**Results for crystals with the rock-salt structure: maximum atomic spin moment and degree of spin polarisation near the Fermi level**

For 9 crystals with the rock-salt structure, the maximum atomic spin moment and degree of spin polarisation near the Fermi level were calculated with WC in FLEUR and are given below. All calculations start from structures previously relaxed with PBEsol. Mean atomic masses are taken from the chemical formula, not calculated.

```
crystal  max. spin moment of an atom (μB)  mean atomic mass (u)  degree of spin polarisation (%)
PrAs                                  1.9                107.92                               98
HoBi                                  3.6                186.95                               96
SmS                                   5.6                 91.21                               96
FeO                                   3.6                 35.92                               91
GdN                                   7.0                 85.63                               71
GdS                                   6.8                 94.66                               51
GdP                                   7.0                 94.11                               38
CrC                                   0.7                 32.00                               37
MnO                                   4.0                 35.47                               30
```

The degree of spin polarisation near the Fermi level ranges from 30 % for MnO to 98 % for PrAs. Crystals with a higher mean atomic mass tend to have a higher degree of spin polarisation near the Fermi level as well. The trend does not hold for GdP compared with FeO. With a mean atomic mass of 94.11 u against 35.92 u, GdP still has the lower degree of spin polarisation near the Fermi level, 38 % against 91 %.